I ran PBE calculations in the unnamed plane-wave code for 13 hydrogen interstitials, and the table gives their maximum gap near the Fermi level, maximum shift of a host atom and defect formation energy.

| crystal | crystal structure | defect | max. gap near the Fermi level (eV) | max. shift of a host atom (Å) | defect formation energy (eV) |
|---|---|---|---|---|---|
| In2CdO4 | spinel | H interstitial, cell of 29 atoms | 0.75 | 0.42 | 0.5 |
| HfCdO3 | Cm | H interstitial, cell of 31 atoms | 1.94 | 0.72 | 1.3 |
| ScGaN2 | P-4m2 | H interstitial, cell of 33 atoms | 1.82 | 0.21 | 1.4 |
| Li2TaNbO6 | R3 | H interstitial, cell of 41 atoms | 3.40 | 0.47 | 1.5 |
| Ge3N4 | P31c | H interstitial, cell of 29 atoms | 1.83 | 0.25 | 1.6 |
| ZnCd3Se4 | P-43m | H interstitial, cell of 33 atoms | 0.60 | 0.68 | 1.7 |
| KCrO2 | C2/m | H interstitial, cell of 33 atoms | 0.86 | 0.45 | 2.0 |
| YTaO4 | P2/c | H interstitial, cell of 25 atoms | 3.58 | 0.24 | 2.2 |
| NaLiCr2O4 | P-1 | H interstitial, cell of 33 atoms | 1.10 | 0.46 | 2.3 |
| Zn6SeS5 | Cm | H interstitial, cell of 25 atoms | 1.55 | 0.49 | 2.4 |
| WO3 | Cmcm | H interstitial, cell of 33 atoms | 1.03 | 0.01 | 2.5 |
| CaO | I4/mmm | H interstitial, +3% biaxial strain in the (001) plane, cell of 33 atoms | 3.24 | 0.27 | 2.7 |
| SiC | wurtzite | H interstitial, cell of 49 atoms | 1.96 | 0.04 | 2.9 |

The maximum gap near the Fermi level is largest for the H interstitial in YTaO4 (3.58 eV) and smallest for the H interstitial in ZnCd3Se4 (0.60 eV). Across the table, the maximum shift of a host atom and the maximum gap near the Fermi level vary without a clear pattern between them. Crystals that contain cadmium (3 of them) average 1.10 eV in maximum gap near the Fermi level, while the others average 2.04 eV. The defects carry no charge, and each energy is for exchange of atoms with the pure elements.